# Crystals that contain germanium: density, maximum atomic spin moment and mean nearest-neighbour distance

Quantum ESPRESSO calculations with PBEsol give the density, maximum atomic spin moment and mean nearest-neighbour distance listed here for 6 crystals that contain germanium. The atomic mass column is taken from the chemical formula alone.

```
crystal     structure  density (g/cm³)  mean atomic mass (u)  max. spin moment of an atom (μB)  mean nearest-neighbour distance (Å)
Mn3Fe3Ge2       P-6m2            8.670                 59.70                             1.735                                2.474
LaCoAgGe2       I-4m2            8.098                 90.19                             1.203                                2.643
RuGe3O8          Immm            6.354                 37.25                             1.021                                1.901
Mn3Ge           Pm-3n            8.828                 59.36                             0.754                                2.301
HfTiNbGeO8       P222            7.174                 43.32                             0.298                                1.901
Co3Ge2S2         R-3m            6.955                 55.17                             0.143                                2.237
```

A larger mean nearest-neighbour distance is mostly found in crystals whose mean atomic mass is higher.